For this table we took 8 crystals that contain iron and ran LDA calculations in SIESTA 5.4.2 to get their maximum atomic spin moments. The geometries came from an earlier relaxation with PBE+D3(BJ). The mean atomic mass was simply worked out from each formula and was not part of the calculated results. Calculations of this sort did not show which of these crystals can be made, and some of them have only ever existed on paper.

```
crystal                 mean atomic mass (u)  max. spin moment of an atom (μB)
ZnFeAsCl (Cm)                             58                              3.17
FeCuPCl (Pmm2)                            46                              2.67
NbFeS4 (P-6m2)                            46                              1.45
Fe3Te2Se (P4mm)                           84                              2.07
Sr2FeBr2O2 (I4/mmm)                       60                              3.18
Sr2CaFe2Sb2O8 (I4/mmm)                    47                              2.38
Sr3Fe2Br2O5 (I4/mmm)                      51                              3.19
Mn2FeO6 (Cmce)                            29                              2.71
```

Between maximum atomic spin moment and mean atomic mass we found no clear relation in this table. For maximum atomic spin moment, the range ran from 1.45 μB for NbFeS4 up to 3.19 μB for Sr3Fe2Br2O5.